**Calculated density of states near the Fermi level and work function of films that contain palladium**

This table contains calculated density of states near the Fermi level and work function for 7 films that contain palladium. Method: r2SCAN+SOC. Code: the unnamed code. The atomic positions and cell shapes come from an earlier relaxation with r2SCAN.

\begin{tabular}{lrrrr}
\hline
crystal & crystal structure & film & DOS within 0.2 eV of the Fermi level (states/eV per atom) & work function (eV) \\
\hline
ThPd2H2(11-20) & P6/mmm & 9.2 Å & 0.4 & 3.856 \\
V4Pd5(001) & I4/mmm & 5.5 Å & 1.1 & 4.416 \\
Ti2Pd(101) & I4/mmm & 11.8 Å & 0.9 & 3.237 \\
TaPd8(100) & I4/mmm & 16.5 Å & 0.8 & 4.657 \\
SrPdP(11-20) & P6\_3/mmc & 10.2 Å & 0.7 & 3.601 \\
BaPdSiGe2(100) & I4mm & 4.5 Å & 0.6 & 3.537 \\
ThPd(001) & Pnma & 11.6 Å & 1.0 & 3.022 \\
\hline
\end{tabular}

Of the crystals listed, TaPd8(100) has the largest work function (4.657 eV) and ThPd(001) the smallest (3.022 eV). The data show no systematic dependence of density of states near the Fermi level on work function.